The table lists the longitudinal speed of sound, formation energy, transverse speed of sound and mean nearest-neighbour distance of 12 crystals of four elements, calculated with SevenNet-0 in SevenNet.

<table>
<tr><th>crystal</th><th>structure</th><th>longitudinal speed of sound (km/s)</th><th>formation energy (eV/atom)</th><th>transverse speed of sound (km/s)</th><th>mean nearest-neighbour distance (Å)</th></tr>
<tr><td>K2Al2SO3</td><td>R-3m</td><td>6.67</td><td>-2.236</td><td>3.370</td><td>2.2143</td></tr>
<tr><td>Ti4Ga2FeCo5</td><td>Amm2</td><td>5.62</td><td>-0.449</td><td>2.449</td><td>2.4706</td></tr>
<tr><td>Fe2CoRhN</td><td>P4/mmm</td><td>5.22</td><td>-0.023</td><td>2.285</td><td>2.0511</td></tr>
<tr><td>NiPtIrRu</td><td>Pmmm</td><td>4.79</td><td>0.064</td><td>2.087</td><td>2.6640</td></tr>
<tr><td>SrY2B2O7</td><td>R32</td><td>5.15</td><td>-2.979</td><td>2.077</td><td>1.6532</td></tr>
<tr><td>Al2GaInSb4</td><td>I-42m</td><td>3.62</td><td>-0.156</td><td>1.752</td><td>2.7203</td></tr>
<tr><td>MnCd2NiS4</td><td>P3m1</td><td>3.95</td><td>-0.457</td><td>1.726</td><td>2.3737</td></tr>
<tr><td>TiZnCu2Se4</td><td>I-42m</td><td>3.86</td><td>-0.594</td><td>1.697</td><td>2.4436</td></tr>
<tr><td>AlInBiAs</td><td>Pm</td><td>3.20</td><td>-0.125</td><td>1.483</td><td>2.6174</td></tr>
<tr><td>AlGaPt10P2</td><td>Pmmm</td><td>4.03</td><td>-0.548</td><td>1.401</td><td>2.5447</td></tr>
<tr><td>CuSbSO</td><td>R3m</td><td>3.40</td><td>-0.502</td><td>1.260</td><td>2.2405</td></tr>
<tr><td>Ge3SnPb3C</td><td>Cm</td><td>2.81</td><td>0.563</td><td>1.015</td><td>2.4562</td></tr>
</table>

The transverse speed of sound ranges from 1.015 km/s for Ge3SnPb3C to 3.370 km/s for K2Al2SO3. Crystals with a higher transverse speed of sound tend to have a higher longitudinal speed of sound as well. Compare Al2GaInSb4 and AlGaPt10P2. The transverse speed of sound is higher for Al2GaInSb4 (1.752 km/s) than for AlGaPt10P2 (1.401 km/s), while the longitudinal speed of sound is lower for Al2GaInSb4 (3.62 km/s) than for AlGaPt10P2 (4.03 km/s).